For 14 crystals that contain aluminium we list here the minimum direct gaps, which were obtained from calculations with PBEsol, carried out in Quantum ESPRESSO. The mean atomic mass is listed alongside the calculated values, although it follows simply from the composition given by the formula.

```
crystal            mean atomic mass (u)  minimum direct gap (eV)
TaNbAl2O8 (Imm2)                     38                     2.29
NaAlH4 (P4_2/nmc)                     9                     3.93
Al2In3N5 (Imm2)                      47                     0.68
LaScAl2O6 (P-3m1)                    33                     3.90
Al3GaSb3P (Cm)                       68                     0.36
YSc3AlInN6 (Pmm2)                    37                     0.76
Cs2AlInH6 (Fm-3m)                    41                     1.10
Al3Ga2BN6 (P31m)                     26                     3.37
AlGaIn4N6 (P3)                       53                     0.40
Al4SbAs2P (Amm2)                     51                     0.64
Y3AlIn2N6 (P31m)                     51                     0.95
Al2InB5N8 (I-4m2)                    21                     2.99
ScAlN2 (Cm)                          25                     3.41
Al4SbAs2P (Pm)                       51                     0.90
```

The largest minimum direct gap in the table belongs to NaAlH4 and the smallest to Al3GaSb3P, the two values being 3.93 eV and 0.36 eV. The mean atomic mass and the minimum direct gap tend to run in opposite directions: where the mean atomic mass is higher, the minimum direct gap is mostly smaller.

A departure from this tendency is seen for LaScAl2O6 and Al2InB5N8. Of the two, LaScAl2O6 has the higher mean atomic mass, 33 u compared with 21 u, whereas its minimum direct gap, 3.90 eV, is larger than the 2.99 eV of Al2InB5N8. The 3 crystals that contain antimony have a mean minimum direct gap of 0.63 eV, whereas the others average 2.16 eV.